This table holds calculated values of maximum atomic spin moment and band gap for 9 crystals of three elements. The calculations used PBEsol+U and were run in VASP. Structures used here come from earlier relaxations with PBE.

```json
[
  {"crystal": "CdCo2O3 (C2/m)", "max. spin moment of an atom (μB)": 2.70, "band gap (eV)": 0.314},
  {"crystal": "K2MnF4 (I4/mmm)", "max. spin moment of an atom (μB)": 4.69, "band gap (eV)": 3.805},
  {"crystal": "MgCoF4 (Cmmm)", "max. spin moment of an atom (μB)": 2.81, "band gap (eV)": 3.612},
  {"crystal": "K2CoF4 (I4/mmm)", "max. spin moment of an atom (μB)": 2.73, "band gap (eV)": 0.000},
  {"crystal": "TiVO4 (Cm)", "max. spin moment of an atom (μB)": 1.04, "band gap (eV)": 1.153},
  {"crystal": "LiCoF4 (P2_1/c)", "max. spin moment of an atom (μB)": 3.30, "band gap (eV)": 2.137},
  {"crystal": "TiMnO3 (R-3)", "max. spin moment of an atom (μB)": 4.58, "band gap (eV)": 2.622},
  {"crystal": "Rb2MnSe2 (Ibam)", "max. spin moment of an atom (μB)": 4.52, "band gap (eV)": 1.599},
  {"crystal": "VCrO4 (P-42_1m)", "max. spin moment of an atom (μB)": 2.79, "band gap (eV)": 0.482}
]
```

The maximum atomic spin moment spans from 1.04 μB for TiVO4 to 4.69 μB for K2MnF4. Crystals with a larger band gap mostly have a larger maximum atomic spin moment as well.

An exception appears between MgCoF4 (band gap 3.612 eV, maximum atomic spin moment 2.81 μB) and Rb2MnSe2 (band gap 1.599 eV, maximum atomic spin moment 4.52 μB). The band gap is larger for MgCoF4, but its maximum atomic spin moment is smaller. Crystals that contain manganese (3 in the table) reach a mean maximum atomic spin moment of 4.60 μB, compared with 2.56 μB for the rest.